# Defect formation energy, maximum shift of a host atom and maximum gap near the Fermi level: calculated values for point defects in crystals that contain tungsten

For 13 point defects in crystals that contain tungsten, the defect formation energy, maximum shift of a host atom and maximum gap near the Fermi level were calculated with PBEsol in VASP 6.6.1. The results are listed in the table below.

```
crystal    crystal structure                                                            defect  defect formation energy (eV)  max. shift of a host atom (Å)  max. gap near the Fermi level (eV)
Ba2SrWO6                 R-3                                W-on-Ba antisite, cell of 30 atoms                           6.5                            0.9                                1.49
HfWO5                   C2/m                                 Hf interstitial, cell of 29 atoms                          -3.0                            0.8                                2.09
WO3                   P4/nmm                         O vacancy (next to 1 W), cell of 31 atoms                           3.9                            0.3                                0.73
WMoO6                   P4mm                         O vacancy (next to 1 W), cell of 31 atoms                           3.3                            0.4                                0.35
ZnCdW2O8                  P2                                  H interstitial, cell of 25 atoms                           0.8                            0.2                                2.74
Cd2WMoO8                  P2                         O vacancy (site 1 of 4), cell of 23 atoms                           4.0                            0.8                                1.39
W2MoSe2S4                  –  Se-on-W antisite (next to 4 S and 2 Se), sheet, cell of 27 atoms                           5.9                            0.2                                0.86
Ba2CdWO6               Fm-3m                                       O vacancy, cell of 29 atoms                           4.2                            0.8                                1.14
W3MoO12                   P4                         O vacancy (site 5 of 6), cell of 31 atoms                           2.9                            0.5                                0.82
W2SnSe2S4                  –         W vacancy (next to 3 S and 3 Se), sheet, cell of 26 atoms                           4.6                            0.7                                0.36
Rb2WO4                  C2/m                         O vacancy (site 2 of 3), cell of 27 atoms                           5.1                            0.3                                2.33
WSeS                       –                                S vacancy, sheet, cell of 35 atoms                           3.3                            0.1                                1.33
CaWO4                 I4_1/a                                       O vacancy, cell of 23 atoms                           5.5                            0.2                                2.44
```

The table shows no clear relation between maximum shift of a host atom and maximum gap near the Fermi level.

The defects carry no charge, and the atoms added or removed are exchanged with the pure elements.